Calculated values of the net spin moment per atom and volume per atom for 10 crystals that contain zirconium are summarized below. The calculations used PBEsol as implemented in the unnamed plane-wave code.

| crystal | net moment per atom (μB) | volume per atom (Å³) |
|---|---|---|
| ZrFeN2Cl (F222) | 0.00 | 14.69 |
| ZrCr3CN3 (P3m1) | 0.05 | 9.00 |
| Sr3Zr2RuO9 (P4/mmm) | 0.12 | 13.39 |
| Sr3ZrRuSnO9 (P3m1) | 0.13 | 13.11 |
| ZrTi5CrN7 (I4mm) | 0.15 | 9.63 |
| Sr3ZrRuO7 (I4mm) | 0.16 | 13.81 |
| Ca2ZrRuO6 (I4/m) | 0.20 | 12.10 |
| ZrMn2 (P6_3/mmc) | 0.32 | 13.79 |
| TbYZr2Cu4Ru4 (P3m1) | 0.48 | 16.07 |
| Zr2HfTaFe8 (P3m1) | 0.85 | 13.36 |

Within this table, the net spin moment per atom and the volume per atom show no clear relation. The 3 crystals that contain nitrogen have a mean volume per atom of 11.11 Å³, the others one of 13.66 Å³. Of all entries, TbYZr2Cu4Ru4 shows the largest volume per atom and ZrCr3CN3 the smallest, at 16.07 Å³ and 9.00 Å³ respectively.